# Bulk modulus, Young's modulus, longitudinal speed of sound and lattice parameter a of crystals of space group Pmm2 that contain phosphorus from calculation

The table below gives the bulk modulus, Young's modulus, longitudinal speed of sound and lattice parameter a for 9 crystals of space group Pmm2 that contain phosphorus. All values were obtained from MACE-MPA-0 calculations carried out in MACE.

\begin{tabular}{lrrrr}
\hline
crystal & bulk modulus (GPa) & Young's modulus (GPa) & longitudinal speed of sound (km/s) & a (Å) \\
\hline
B4SbAsP2 & 157.62 & 174 & 7.35 & 3.341 \\
Al4SbAs2P & 76.37 & 89 & 5.86 & 4.069 \\
Ga4SbAs2P & 61.22 & 83 & 4.59 & 4.083 \\
AlInSbP & 60.14 & 68 & 4.63 & 4.212 \\
GaTlAsP & 58.41 & 56 & 3.74 & 4.087 \\
In4SbAs2P & 51.27 & 54 & 3.88 & 4.405 \\
ZnSnSbP & 54.58 & 53 & 3.99 & 4.300 \\
AlSb3P4 & 44.20 & 51 & 3.86 & 3.894 \\
AlGa3Bi3P & 47.02 & 45 & 3.32 & 4.287 \\
\hline
\end{tabular}

Values of the bulk modulus span the interval between 44.20 GPa, found for AlSb3P4, and 157.62 GPa, found for B4SbAsP2. A higher bulk modulus is, for most of the crystals, accompanied by a higher Young's modulus.

For ZnSnSbP and In4SbAs2P the trend is reversed: ZnSnSbP has the higher bulk modulus of the two (54.58 GPa against 51.27 GPa), while its Young's modulus is lower (53 GPa against 54 GPa). Along the series Al4SbAs2P 76.37 GPa, Ga4SbAs2P 61.22 GPa, In4SbAs2P 51.27 GPa, in which a single element is replaced by the next member down its group, the bulk modulus decreases at every step.